6 point defects in crystals that contain tantalum are listed below with their maximum shift of a host atom and outward shift of the neighbours. All values were calculated with EAM in LAMMPS.

```
crystal  crystal structure                                                                             defect  max. shift of a host atom (Å)  mean outward shift of neighbours (Å)
TaW2                  Fmmm        W-on-Ta antisite, −1.2% biaxial strain in the (001) plane, cell of 36 atoms                           0.03                                -0.010
TaMo                  Cmmm                                                       Ta vacancy, cell of 31 atoms                           0.07                                -0.059
TaCo2                 R-3m  Co vacancy (site 2 of 2), +1% biaxial strain in the (111) plane, cell of 23 atoms                           0.19                                -0.161
Ta4WMo5             P4/mmm                                         Mo vacancy (site 1 of 3), cell of 39 atoms                           0.10                                -0.097
Ta8Pt               I4/mmm                                        Ta vacancy (14-fold site), cell of 26 atoms                           0.05                                -0.004
Ta3W2                 Fmmm                                                 Ta-on-W antisite, cell of 35 atoms                           0.04                                 0.011
```

The Co vacancy in TaCo2 sits at the bottom in outward shift of the neighbours with -0.161 Å. The Ta-on-W antisite in Ta3W2 sits at the top with 0.011 Å. In most cases, the maximum shift of a host atom is smaller where the outward shift of the neighbours is larger. One case against the trend: for the Ta vacancy in Ta8Pt the outward shift of the neighbours is -0.004 Å and the maximum shift of a host atom is 0.05 Å, for the W-on-Ta antisite in TaW2 the outward shift of the neighbours is -0.010 Å and the maximum shift of a host atom is 0.03 Å. The larger outward shift of the neighbours here comes with the larger maximum shift of a host atom.